Calculated values of elastic constant C13, formation energy and Poisson's ratio are given below for 8 crystals that contain chromium. All were obtained with r2SCAN using the unnamed plane-wave code.

\begin{tabular}{lrrr}
\hline
crystal & C13 (GPa) & formation energy (eV/atom) & Poisson's ratio \\
\hline
TiCrSiC3 (P3m1) & 107 & -0.0207 & 0.390 \\
Nb5Cr4W (P4/mmm) & 145 & 0.1528 & 0.380 \\
Ta8Cr (I4/mmm) & 163 & 0.0617 & 0.358 \\
Cr2N (P-31m) & 253 & -0.2522 & 0.290 \\
Rb3Cr2Cl9 (P6\_3/mmc) & 6 & -1.9028 & 0.277 \\
Cr2Ga (I4/mmm) & 146 & 0.1271 & 0.273 \\
Cr2Al (I4/mmm) & 127 & 0.0323 & 0.259 \\
CrMoCN (P-6m2) & 200 & -0.2277 & 0.217 \\
\hline
\end{tabular}

The highest Poisson's ratio in the table is found for TiCrSiC3 (0.390), the lowest for CrMoCN (0.217). No systematic connection is found between the Poisson's ratio and the elastic constant C13 of the crystals listed. Although Rb3Cr2Cl9 and Cr2Ga have almost equal Poisson's ratios, 0.277 and 0.273, their elastic constants C13 are clearly different, at 6 GPa and 146 GPa.